### Outward shift of the neighbours and defect formation energy for point defects in crystals that contain selenium

This page collects calculated outward shift of the neighbours and defect formation energy for 10 point defects in crystals that contain selenium. The calculations used PBE as implemented in the unnamed plane-wave code.

| crystal | crystal structure | defect | mean outward shift of neighbours (Å) | defect formation energy (eV) |
|---|---|---|---|---|
| WSe2 | – | Se vacancy, sheet, cell of 35 atoms | -0.1 | 2.679 |
| Cu2GeSe3 | Cc | Cu vacancy (site 1 of 2), cell of 35 atoms | -0.1 | 0.328 |
| Cr2SiGeSe6 | – | Ge-on-Cr antisite, sheet, cell of 30 atoms | 0.1 | 1.021 |
| ZnAlInSe4 | I-4 | In-on-Al antisite, cell of 35 atoms | 0.2 | 0.862 |
| Zn3Cd3TeSe3S2 | P31m | Te-on-Se antisite, cell of 36 atoms | 0.1 | 0.415 |
| Be4Se3S | P-43m | Be vacancy, cell of 63 atoms | 0.0 | 3.635 |
| ZnCd3Se2S2 | Cm | Zn vacancy, cell of 31 atoms | 0.0 | 3.511 |
| NaLaSeO | R3m | Se vacancy, cell of 27 atoms | -0.2 | 3.520 |
| In4Se3S3 | R32 | S-on-Se antisite, cell of 30 atoms | -0.1 | -0.133 |
| GaSe | – | Se vacancy, sheet, cell of 63 atoms | -0.3 | 1.498 |

Across the table the outward shift of the neighbours ranges from -0.3 Å for the Se vacancy in GaSe to 0.2 Å for the In-on-Al antisite in ZnAlInSe4. We see no clear link between the outward shift of the neighbours and the defect formation energy among these crystals. The mean outward shift of the neighbours is 0.1 Å for the 3 crystals that contain zinc and -0.1 Å for all others.

Only neutral defects are considered. Their energies assume atoms are exchanged with the pure elements.